## Films with (10-10) faces that contain nitrogen compared by surface energy and mean nearest-neighbour distance

The table lists the surface energy and mean nearest-neighbour distance of 9 films with (10-10) faces that contain nitrogen. All values were calculated with PBE in CP2K.

<table>
<tr><th>crystal</th><th>crystal structure</th><th>film</th><th>surface energy (J/m²)</th><th>mean nearest-neighbour distance (Å)</th></tr>
<tr><td>YSc2N3(10-10)</td><td>P-3m1</td><td>11.3 Å</td><td>2.9</td><td>2.1495</td></tr>
<tr><td>TaN(10-10)</td><td>P-62m</td><td>12.1 Å</td><td>2.8</td><td>2.0816</td></tr>
<tr><td>NbN(10-10)</td><td>NiAs type</td><td>12.8 Å</td><td>2.3</td><td>2.1864</td></tr>
<tr><td>HfN(10-10)</td><td>NiAs type</td><td>8.2 Å</td><td>2.1</td><td>2.2094</td></tr>
<tr><td>TiWN2(10-10)</td><td>P-3m1</td><td>4.9 Å</td><td>1.9</td><td>2.0472</td></tr>
<tr><td>AlN(10-10)</td><td>P6_3/mmc</td><td>14.3 Å</td><td>1.9</td><td>1.8999</td></tr>
<tr><td>TiMoN2(10-10)</td><td>P-3m1</td><td>4.9 Å</td><td>1.8</td><td>2.0511</td></tr>
<tr><td>GaN(10-10)</td><td>wurtzite</td><td>5.6 Å</td><td>1.4</td><td>1.8688</td></tr>
<tr><td>WN(10-10)</td><td>wurtzite</td><td>7.5 Å</td><td>1.3</td><td>1.9767</td></tr>
</table>

Sorting by mean nearest-neighbour distance roughly sorts by surface energy in the same direction. The match is not exact. HfN(10-10) has a larger mean nearest-neighbour distance than YSc2N3(10-10), at 2.2094 Å against 2.1495 Å. Yet its surface energy is lower, at 2.1 J/m² against 2.9 J/m². YSc2N3(10-10) has the highest surface energy in the table, at 2.9 J/m². WN(10-10) has the lowest, at 1.3 J/m².